This table holds calculated density of states near the Fermi level and work function for 7 films with (110) faces that contain platinum. I ran the calculations in GPAW at the PBEsol level.

| crystal | crystal structure | film | DOS within 0.2 eV of the Fermi level (states/eV per atom) | work function (eV) |
|---|---|---|---|---|
| MnPtSb(110) | half-Heusler | 4.3 Å | 0.699 | 4.5 |
| AlCo2Pt(110) | – | 8 Å, Pt at the surface | 1.124 | 5.3 |
| MgScZnPt(110) | – | 9 Å, Mg at the surface | 0.523 | 3.9 |
| Sc2ZnPt(110) | – | 9 Å, Sc at the surface | 0.775 | 3.7 |
| PdPt3Mo2(110) | Pmm2 | 6.7 Å | 0.831 | 5.2 |
| MnFe2NiPt2(110) | P4/mmm | 7.6 Å | 0.947 | 4.8 |
| AlInPt2(110) | – | 9 Å, In at the surface | 0.471 | 4.1 |

The density of states near the Fermi level of AlCo2Pt(110), 1.124 states/eV per atom, is the highest in the table, and that of AlInPt2(110), 0.471 states/eV per atom, is the lowest. Where the work function is larger, the density of states near the Fermi level tends to be higher too. One deviation concerns AlInPt2(110) and Sc2ZnPt(110): with 4.1 eV against 3.7 eV, AlInPt2(110) has the larger work function, yet its density of states near the Fermi level, 0.471 states/eV per atom, is lower than the 0.775 states/eV per atom of Sc2ZnPt(110).